The following table covers 8 films with (010) faces. It shows their calculated density of states near the Fermi level and work function, obtained with PBE in VASP. Before these calculations, each structure had been relaxed with PBEsol.

```
crystal        crystal structure    film  DOS within 0.2 eV of the Fermi level (states/eV per atom)  work function (eV)
TiCoSi(010)                 Pnma   3.7 Å                                                       0.89               4.395
CoPtSiGe(010)             Pmc2_1  18.1 Å                                                       0.32               4.634
TaNb(010)                   Cmmm  13.9 Å                                                       1.35               4.617
TiSiGe(010)                 C2/c   4.2 Å                                                       0.77               4.486
NiPdSiGe(010)             Pmn2_1  10.9 Å                                                       0.41               4.555
Al2Cu(010)                  Cmcm  17.5 Å                                                       0.35               4.393
YNi(010)                    Pnma   6.1 Å                                                       0.66               3.488
AgW3(010)                   Cmmm   8.8 Å                                                       0.84               4.727
```

For the density of states near the Fermi level, the two ends of the range are TaNb(010) and CoPtSiGe(010). TaNb(010) sits at the top with 1.35 states/eV per atom, and CoPtSiGe(010) sits at the bottom with 0.32 states/eV per atom. Put the work function column next to the density of states near the Fermi level column and no pattern appears. In this set there is no clear link between them. Averaged over the 3 crystals that contain germanium, the density of states near the Fermi level is 0.50 states/eV per atom. Averaged over all other crystals, it is 0.82 states/eV per atom.